Crystals that contain lanthanum: calculated band gaps

The table lists the band gaps of 11 crystals that contain lanthanum, as calculated with LDA in PySCF. Prior to these calculations, all structures were relaxed with r2SCAN. The mean atomic mass in the table is not a result of the calculations but follows from the formula.

| crystal | mean atomic mass (u) | band gap (eV) |
|---|---|---|
| LaSc3N4 (P-43m) | 41 | 2.0 |
| LaScO3 (P-6m2) | 46 | 1.1 |
| LaCuTeO (P4/nmm) | 87 | 1.4 |
| LaInO3 (R-3c) | 60 | 2.8 |
| LaOs4As12 (Im-3) | 106 | 0.0 |
| La2AlInO6 (R-3) | 52 | 4.0 |
| LaBr3 (P6_3/m) | 95 | 3.5 |
| La2Br3Cl3 (P-3) | 78 | 3.8 |
| LaCuSeO (P4/nmm) | 74 | 1.4 |
| LaCl3 (P6_3/m) | 61 | 4.3 |
| La2Br3Cl3 (P-6) | 78 | 3.8 |

The smallest band gap was calculated for LaOs4As12 and the largest for LaCl3, with values of 0.0 eV and 4.3 eV respectively. Across these crystals, the mean atomic mass gives no clear indication of the band gap.